We calculated the density and volume per atom of 17 crystals that contain gallium with optB86b-vdW, using VASP 6.6.1, and the results are collected in the following table.

| crystal | structure | density (g/cm³) | volume per atom (Å³) |
|---|---|---|---|
| Sc3Ga2N5 | I4/mmm | 5.337 | 10.7 |
| Al2GaInN4 | P-42m | 5.106 | 12.0 |
| GaBPN | P-6m2 | 3.312 | 15.7 |
| AlGaCu | half-Heusler | 5.591 | 15.9 |
| Ga2PN | P-6m2 | 4.453 | 17.2 |
| AlGaSbN | P222_1 | 5.160 | 18.7 |
| Ga2Au | antifluorite | 9.629 | 19.3 |
| SrGa2Au3 | P6/mmm | 10.935 | 20.7 |
| GaAs | zinc blende | 5.172 | 23.2 |
| GaAs | wurtzite | 5.169 | 23.2 |
| GaGe | zinc blende | 5.000 | 23.6 |
| GaIn2AsP2 | P3m1 | 4.819 | 25.0 |
| GaPb | CsCl type | 9.115 | 25.2 |
| CsGaCl3 | cubic perovskite | 3.793 | 27.1 |
| GaIn3As4 | Cm | 5.390 | 27.5 |
| GaIn2Sb2P | I-4m2 | 5.275 | 30.1 |
| Ga2In4Sb5As | P3m1 | 5.490 | 32.3 |

The volume per atom is largest for Ga2In4Sb5As (32.3 Å³) and smallest for Sc3Ga2N5 (10.7 Å³). A comparison of the volume per atom with the density reveals no clear trend for the crystals listed. Expressed in u and Å³, the mean atomic mass and the volume per atom give the density as their quotient, which becomes a value in g/cm³ after multiplication by 1.6605. The 5 crystals that contain nitrogen have a mean volume per atom of 14.9 Å³, compared with 24.4 Å³ for the remainder. Comparable values of the volume per atom (25.0 Å³ for GaIn2AsP2, 25.2 Å³ for GaPb) are accompanied by distinctly different values of the density (4.819 g/cm³ and 9.115 g/cm³).